Overview of minimum direct gap and electron affinity in films that contain tantalum

Values of minimum direct gap and electron affinity were calculated for 10 films that contain tantalum using LDA in SIESTA 5.4.2 and are tabulated here. Geometries come from a prior relaxation with PBEsol.

```
crystal           crystal structure    film  minimum direct gap (eV)  electron affinity (eV)
TaNO(100)                      C2/m  18.7 Å                     2.16                     4.9
Ta3N5(001)                     Cmcm   5.1 Å                     0.70                     4.6
LiTaO3(11-20)                   R3c   5.1 Å                     3.78                     2.8
Li4TaAlO6(010)                 Amm2  10.3 Å                     3.33                     2.3
TaNbAg2O6(11-20)                R-3   8.2 Å                     1.65                     4.6
YTaO4(010)                     P2/c  10.8 Å                     4.11                     3.8
MgTa2O6(001)               P4_2/mnm   4.6 Å                     1.48                     6.0
Ta2O5(010)                     Pmmn  19.5 Å                     1.81                     5.0
TaInO4(001)                    P2/c   7.8 Å                     2.52                     4.2
TaAlO4(100)                    C2/m  11.6 Å                     3.81                     4.1
```

There is an inverse tendency: where the minimum direct gap is larger, the electron affinity is usually smaller. Ta2O5(010) is an exception to this: its minimum direct gap is larger than that of Ta3N5(001) (1.81 eV against 0.70 eV), yet its electron affinity is larger (5.0 eV against 4.6 eV). At 6.0 eV, the electron affinity of MgTa2O6(001) is the largest in the set. The electron affinity of Li4TaAlO6(010), 2.3 eV, is the smallest.